### Calculated band gaps of crystals that contain chlorine

The following table covers 11 crystals that contain chlorine. The band gaps given there were calculated in Quantum ESPRESSO with r2SCAN. The calculations used crystal structures that had previously been relaxed with PBE+D3(BJ). The mean atomic mass follows from the formula alone and was not calculated.

```
crystal,structure,mean atomic mass (u),band gap (eV)
ZrHfCl8,P-1,55,4.039
NbBr2Cl2,Cm,65,1.121
TiCl4,P2/c,38,2.799
Ru2Br5Cl,Amm2,80,0.000
CdCl2,fluorite,61,1.971
Zr2Br3Cl5,P1,60,3.464
ZrTiCl8,P2,42,2.827
NbPCl,P-6m2,53,0.000
ZrHf2TiCl16,P1,53,2.861
Ag4I3Cl,P3m1,106,1.497
ZrCl3,P6_3/mcm,49,0.000
```

The mean band gap is 2.638 eV for the 5 crystals that contain zirconium, against 1.231 eV for the rest. I see no clear relation between the band gap and the mean atomic mass in this table.